# Table of change in volume per atom, maximum gap near the Fermi level and distance to the site's neighbours for point defects in crystals that contain arsenic

Calculations with LDA in VASP 6.6.1 were carried out for 11 point defects in crystals that contain arsenic, and the resulting change in volume per atom, maximum gap near the Fermi level and distance to the site's neighbours are tabulated below.

```
crystal    crystal structure                                                                defect  change in volume (%)  max. gap near the Fermi level (eV)  mean distance to neighbours (Å)
CuAsN2                 I-42d                                            Si-doped, cell of 32 atoms                -1.409                                0.33                            1.744
Ga3As2P                 P3m1                                            Si-doped, cell of 36 atoms                -0.316                                0.47                            2.349
Ga2AsP                   R3m                                             S-doped, cell of 32 atoms                 0.325                                0.62                            2.430
B3SbAs2                 Imm2                                            Te-doped, cell of 30 atoms                 1.984                                0.72                            2.238
Ga4AsP3                 Pmm2                                                              6.25% Sn                 1.986                                1.06                            2.519
Al6As5P                   Cm                                            Sn-doped, cell of 24 atoms                 2.208                                0.33                            2.583
Al2SbAs                  R3m  Zn-doped, +1.5% biaxial strain in the (0001) plane, cell of 28 atoms                 0.321                                0.24                            2.536
Al3As2P                 P3m1                                            Ti-doped, cell of 36 atoms                 0.365                                0.98                            2.455
Al3AsP2                 Imm2                                            Ga-doped, cell of 30 atoms                -0.138                                1.31                            2.374
Al3In2As5                R3m                                                              6.67% Te                 2.124                                0.45                            2.716
AlAs             zinc blende                                                                25% Sn                 6.889                                0.51                            2.653
```

The change in volume per atom mostly increases along with the distance to the site's neighbours. This does not hold for Zn-doped Al2SbAs and Te-doped B3SbAs2. The distance to the site's neighbours of Zn-doped Al2SbAs is larger, 2.536 Å against 2.238 Å, while its change in volume per atom is smaller, 0.321 % against 1.984 %. A change in volume per atom of 6.889 % is calculated for AlAs with 25% Sn, the largest value in the table. The smallest, -1.409 %, belongs to Si-doped CuAsN2.